Table of minimum direct gaps for a set of crystals that contain indium

For this screening we calculated the minimum direct gaps of 14 crystals that contain indium using LAK as implemented in VASP 6.6.1, and the results are collected in the table. The crystal structures were relaxed beforehand with r2SCAN. One column, the mean atomic mass, is simply worked out from the formula rather than calculated.

```
crystal             minimum direct gap (eV)  mean atomic mass (u)
InSb (zinc blende)                    0.273                 118.3
In4GeSb2Te (I-42m)                    0.332                 112.9
GaIn3Te2Se2 (F222)                    0.412                 103.4
AlIn5As4P2 (Pmm2)                     1.141                  80.2
AlGaInAs3 (P6_3mc)                    0.977                  72.7
ScAl2InSe6 (Cm)                       1.766                  68.8
GaInN2 (Pmn2_1)                       1.008                  53.1
AlGaInP3 (P6_3mc)                     1.921                  50.7
GaInO3 (R32)                          2.807                  46.5
MgIn2O4 (spinel)                      2.824                  45.4
InAlN2 (R3m)                          1.559                  42.5
Al4In2P5N (Cm)                        0.639                  42.2
ScAl2InS6 (Cm)                        2.229                  40.6
ScAl2InO6 (Cm)                        3.658                  31.0
```

At the top of the range, the minimum direct gap of ScAl2InO6 is largest, at 3.658 eV. At the bottom sits InSb, with 0.273 eV. There is a general tendency for a higher mean atomic mass to come with a smaller minimum direct gap, with some exceptions. Not every crystal fits, though. ScAl2InSe6 has a mean atomic mass of 68.8 u against 42.2 u for Al4In2P5N, but its minimum direct gap, at 1.766 eV, is larger than the 0.639 eV of Al4In2P5N. The 3 crystals that contain oxygen have a mean minimum direct gap of 3.096 eV, compared with 1.114 eV for the rest. Moving down a group changes the minimum direct gap in a steady downward way here: ScAl2InO6 3.658 eV, ScAl2InS6 2.229 eV, ScAl2InSe6 1.766 eV.